Using MACE 0.3.16 at the MACE-MPA-0 level, we calculated the Poisson's ratio and Debye temperature of 11 crystals of space group Pmmm. The results are tabulated below.

\begin{tabular}{lrr}
\hline
crystal & Poisson's ratio & elastic Debye temperature (K) \\
\hline
MnRu3 & 0.246 & 516.1 \\
Sc2ZrAs2SeS & 0.249 & 369.9 \\
Mn2Fe3Co3 & 0.284 & 452.2 \\
ZrHfTi2N4 & 0.285 & 605.8 \\
ZrHfTiGeO8 & 0.291 & 583.8 \\
NiPtRu2 & 0.303 & 414.2 \\
MnFe2Pd3 & 0.312 & 367.5 \\
Cd2Co3Ni3C2 & 0.320 & 408.9 \\
AlCuAgPt & 0.353 & 287.5 \\
TaRu2W & 0.359 & 299.9 \\
Ta3Nb5 & 0.442 & 175.7 \\
\hline
\end{tabular}

The highest Poisson's ratio in the table belongs to Ta3Nb5, at 0.442, and the lowest to MnRu3, at 0.246. Crystals with a higher Debye temperature generally have a lower Poisson's ratio, although the trend is not without exceptions. The tendency does not hold for ZrHfTiGeO8 and Sc2ZrAs2SeS. The Debye temperature is 583.8 K for ZrHfTiGeO8 and 369.9 K for Sc2ZrAs2SeS, while the Poisson's ratio is 0.291 and 0.249 respectively, so the Poisson's ratio of ZrHfTiGeO8 is higher. Averaged over the 3 crystals that contain zirconium, the Poisson's ratio is 0.275. The remaining crystals average 0.327.